For 8 crystals of three elements, the density and volume per atom were calculated with LDA using SIESTA 5.4.2. The results are given in the table.

```
crystal,density (g/cm³),volume per atom (Å³)
Sn2SeS (Amm2),5.973,24.217
Ge3TeSe2 (C2/c),6.053,23.017
WMo3Se8 (Pm),7.627,20.020
CoPtW2 (Pmm2),18.789,13.736
Nb3CN2 (Amm2),7.754,11.377
Ta3WO8 (P2/m),10.532,11.229
ZrHfO4 (P2_1),8.242,11.205
TaIrO4 (P2_1/c),12.245,9.881
```

For most pairs of crystals in the table, the one with the larger volume per atom has the lower density. An exception is CoPtW2: its volume per atom is larger than that of ZrHfO4 (13.736 Å³ against 11.205 Å³), yet its density is higher (18.789 g/cm³ against 8.242 g/cm³). The mean atomic mass is 155.42 u for CoPtW2 and 55.62 u for ZrHfO4. This difference outweighs the larger volume per atom of CoPtW2, which is therefore the denser of the two. Sn2SeS has the largest volume per atom of all entries, 24.217 Å³, while TaIrO4 has the smallest volume per atom, 9.881 Å³. For the 3 crystals that contain selenium, the mean volume per atom is 22.418 Å³. For the remaining crystals it is 11.486 Å³. LDA usually gives volumes slightly smaller than measured, and therefore densities slightly too high.